This table gives calculated values of the elastic constant C13, elastic constant C33, elastic constant C12 and maximum zone-centre phonon frequency without LO shift for 11 crystals that contain tin. All calculations were carried out with MACE-MPA-0 in MACE.

```
crystal        structure  C13 (GPa)  C33 (GPa)  C12 (GPa)  max. phonon at Γ, no LO shift (cm⁻¹)
V7GeSnC7            P3m1      82.89        207     175.77                                   625
Cu4SiGeSn2O12         R3     130.25        263     164.93                                   648
CuSnO3               R3c     123.03        238     151.53                                   583
FeCuSn2O6             R3      95.11        165     143.75                                   575
Ag2Pd7Sn3           P3m1      83.63        169     110.61                                   161
AuRhSn2            P-3m1      71.08        199      90.28                                   175
ZrSi5SnC5           P3m1      55.26        315      89.10                                   794
Cu3Au3Sn2          P-6m2      89.44        140      83.04                                   164
SnPb3C4             P3m1      40.92        188      71.60                                   455
GaAu2Sn2Sb         P-4m2      55.15         93      67.19                                   137
SiGe2Sn3            P3m1      39.56         95      44.44                                   303
```

The maximum zone-centre phonon frequency without LO shift ranges from 137 cm⁻¹ for GaAu2Sn2Sb to 794 cm⁻¹ for ZrSi5SnC5. There is a general tendency for the maximum zone-centre phonon frequency without LO shift to rise with the elastic constant C33: a higher elastic constant C33 mostly goes with a higher maximum zone-centre phonon frequency without LO shift. Compare Ag2Pd7Sn3 with SiGe2Sn3: Ag2Pd7Sn3 has the higher elastic constant C33 (169 GPa against 95 GPa) but the lower maximum zone-centre phonon frequency without LO shift (161 cm⁻¹ against 303 cm⁻¹). Comparing AuRhSn2 with FeCuSn2O6 gives another counter-example: the elastic constant C33 of AuRhSn2 is 199 GPa and that of FeCuSn2O6 is 165 GPa, so AuRhSn2 has the higher elastic constant C33, but its maximum zone-centre phonon frequency without LO shift is lower, at 175 cm⁻¹ against 575 cm⁻¹.